# Calculated band gaps for crystals with the wurtzite structure

Below are band gaps of 8 crystals with the wurtzite structure. We calculated them with VASP 6.6.1 at the SCAN level. Before these calculations, all structures had been relaxed with r2SCAN. The mean atomic mass is not a calculated result. It follows from the formula.

```
crystal	band gap (eV)	mean atomic mass (u)
CdTe	0.97	120
ZnS	2.73	49
SiGe	0.67	50
HgSe	0.00	140
WP	0.00	107
WAs	0.00	129
CdS	1.54	72
WN	0.00	99
```

The mean band gap is 0.00 eV for the 3 crystals that contain tungsten. It is 1.18 eV for all other entries. A larger band gap mostly goes with a lower mean atomic mass here. Compare CdTe (band gap 0.97 eV, mean atomic mass 120 u) with WN (band gap 0.00 eV, mean atomic mass 99 u). Here the crystal with the larger band gap has the higher mean atomic mass.